Maximum zone-centre phonon frequency without LO shift and formation energy of crystals of three elements

For 15 crystals of three elements, the table gives the maximum zone-centre phonon frequency without LO shift and formation energy that MACE-MPA-0 calculations in MACE 0.3.16 yield.

```
crystal	structure	max. phonon at Γ, no LO shift (cm⁻¹)	formation energy (eV/atom)
SrGeO3	R32	714.8	-2.10
Pb3Te2S	I4/mmm	186.6	-0.43
GaAuSe2	P3m1	229.1	-0.26
Mn2AlB	Pmn2_1	596.2	-0.16
Ti4TaC5	I4/mmm	642.0	-0.86
TiMnGa2	Pmmm	256.1	-0.31
HfAl8Co4	I4/mmm	411.6	-0.49
Ni5Pd3Si8	Pm	375.5	-0.50
Al4Ni3Pt	R3	354.7	-0.73
HgTe4S	Pmmn	205.5	0.07
InAuSb2	P-4m2	155.3	0.01
HfTaO4	Cmmm	601.6	-3.19
Ni2AgAu	Pmm2	205.8	0.24
Ge3Sn4Pb3	Imm2	180.3	0.17
TaAlW	P-6m2	189.7	0.11
```

In most cases, a crystal with a higher formation energy shows a lower maximum zone-centre phonon frequency without LO shift. Ni2AgAu runs against this tendency: its formation energy is higher than that of InAuSb2 (0.24 eV/atom against 0.01 eV/atom), yet its maximum zone-centre phonon frequency without LO shift is higher (205.8 cm⁻¹ against 155.3 cm⁻¹). Another exception comes from Mn2AlB and Pb3Te2S. The formation energy of Mn2AlB is higher (-0.16 eV/atom versus -0.43 eV/atom), yet Mn2AlB has a higher maximum zone-centre phonon frequency without LO shift than Pb3Te2S, with 596.2 cm⁻¹ compared with 186.6 cm⁻¹. Of all entries, Ni2AgAu has the highest formation energy, at 0.24 eV/atom, and HfTaO4 the lowest formation energy, at -3.19 eV/atom. The mean formation energy is -1.31 eV/atom among the 3 crystals that contain tantalum, compared with -0.37 eV/atom among the others.